Calculated substitution energy and distance to the site's neighbours of mercury-doped crystals

The table below lists substitution energy and distance to the site's neighbours for 16 mercury-doped crystals. All values were calculated at the PBEsol level with the unnamed code.

```
crystal,crystal structure,defect,substitution energy (eV),mean distance to neighbours (Å)
SrGa2Au2,Cmme,"Hg-doped, cell of 30 atoms",0.561,2.80
Cu3PSe4,Pmn2_1,"Hg-doped, cell of 32 atoms",0.744,2.66
LiGeBO4,I-4,"Hg-doped, −1.2% biaxial strain in the (001) plane, cell of 56 atoms",6.341,2.28
ScGaIn2O6,R3,"Hg-doped, cell of 40 atoms",4.523,2.31
TiZnO3,R-3,"Hg-doped, cell of 40 atoms",2.930,2.31
InAs,rock salt,"Hg-doped, cell of 32 atoms",0.552,2.84
InTe,–,"Hg-doped, sheet, cell of 36 atoms",0.998,2.80
InAgSe2,I-42d,"Hg-doped, cell of 40 atoms",1.321,2.64
K2NaAlF6,Fm-3m,"Hg-doped, cell of 40 atoms",11.094,2.14
NbAl3,I4/mmm,"Hg-doped, cell of 36 atoms",0.974,2.85
GaInCuAgSe4,I-4,"Hg-doped, cell of 32 atoms",1.088,2.64
AlGa2In3P6,C2,"Hg-doped, cell of 36 atoms",1.346,2.51
Th3In5,Cmcm,"Hg-doped, cell of 32 atoms",0.018,3.23
ZnCdSi2P4,I-4,"Hg-doped, cell of 40 atoms",0.372,2.52
GaAgTe2,I-42d,"Hg-doped, cell of 32 atoms",0.845,2.79
CdTe,P3_121,"Hg-doped, cell of 24 atoms",0.477,2.85
```

The distance to the site's neighbours and the substitution energy broadly move in opposite directions: a larger distance to the site's neighbours usually comes with a lower substitution energy. Hg-doped NbAl3 and Hg-doped ZnCdSi2P4 do not follow this tendency. Hg-doped NbAl3 has the larger distance to the site's neighbours (2.85 Å against 2.52 Å), but its substitution energy (0.974 eV) is higher than that of Hg-doped ZnCdSi2P4 (0.372 eV). Averaged over the 3 crystals that contain oxygen, the substitution energy is 4.598 eV, against 1.568 eV for the remaining crystals. The defects carry no charge, and the atoms added or removed are exchanged with the pure elements.